# Crystals of three elements: calculated formation energy, volume per atom and density

The table lists the formation energy, volume per atom and density of 14 crystals of three elements, calculated with PBEsol in VASP. The mean atomic mass is not a result of the calculations but follows from the formula.

| crystal | structure | mean atomic mass (u) | formation energy (eV/atom) | volume per atom (Å³) | density (g/cm³) |
|---|---|---|---|---|---|
| MgIr4O8 | R3m | 70.9 | −0.715 | 12.161 | 9.7 |
| Ru2Pb3O7 | I4/mmm | 78.0 | −1.034 | 13.088 | 9.9 |
| Co2AgPd | P2/m | 83.0 | 0.297 | 13.191 | 10.5 |
| CuInS2 | P6_3/mmc | 60.6 | −0.375 | 22.459 | 4.5 |
| ZrVSi4 | P2/c | 42.4 | −0.556 | 14.385 | 4.9 |
| ScBN2 | Pmn2_1 | 20.9 | −1.336 | 8.647 | 4.0 |
| MgZnCu | Imma | 51.1 | −0.202 | 14.729 | 5.8 |
| Hf3Zn2Au | P-3m1 | 143.9 | −0.256 | 17.942 | 13.3 |
| NaHg2Bi | Heusler | 158.3 | −0.185 | 25.334 | 10.4 |
| In6Br3N | Fm-3m | 94.3 | 0.108 | 31.547 | 5.0 |
| TlBiTe2 | I4/mcm | 167.1 | −0.140 | 33.135 | 8.4 |
| ZrMo2Si2 | I4/mmm | 67.9 | −0.418 | 16.154 | 7.0 |
| Cd5PbSe6 | P-3m1 | 103.6 | −0.482 | 23.257 | 7.4 |
| Be3CdF8 | C2/m | 24.3 | −2.715 | 9.156 | 4.4 |

A larger volume per atom mostly goes with a higher mean atomic mass in this table. Compared with Co2AgPd, CuInS2 goes against the tendency. Its volume per atom is larger (22.459 Å³ against 13.191 Å³), but its mean atomic mass is lower (60.6 u against 83.0 u). A similar exception appears for ZrVSi4 relative to MgIr4O8. Its volume per atom is larger (14.385 Å³ against 12.161 Å³), while its mean atomic mass is lower (42.4 u against 70.9 u).